Crystals that contain sulfur: density of states near the Fermi level, formation energy and mean nearest-neighbour distance

Calculations with PBEsol, carried out in VASP 6.6.1, yielded the density of states near the Fermi level, formation energy and mean nearest-neighbour distance of the 10 crystals that contain sulfur shown in the table.

```
crystal     structure  DOS within 0.2 eV of the Fermi level (states/eV per atom)  formation energy (eV/atom)  mean nearest-neighbour distance (Å)
Be3PbSe2S2        R3m                                                      0.165                      -0.678                               2.2431
Zr3P2S3         P-62m                                                      0.206                      -1.248                               2.5558
WMoS6            P4mm                                                      0.260                      -0.057                               2.2056
La2Ti2SO5      P4/mmm                                                      0.368                      -3.013                               2.1508
TaSF2          P4/mmm                                                      0.443                      -2.011                               2.1021
Hg5Te3S2       I4/mmm                                                      0.461                      -0.019                               2.7997
CoNiGeS4           Cm                                                      0.482                      -0.396                               2.2054
Li2TiNiS4        P2/m                                                      0.501                      -1.087                               2.3689
WMoS6          P4/mmm                                                      0.619                      -0.025                               2.3148
Fe3SO6             R3                                                      0.713                      -1.015                               1.7453
```

The density of states near the Fermi level and the formation energy vary largely independently of each other in the table. The highest density of states near the Fermi level in the table is found for Fe3SO6 (0.713 states/eV per atom), the lowest for Be3PbSe2S2 (0.165 states/eV per atom).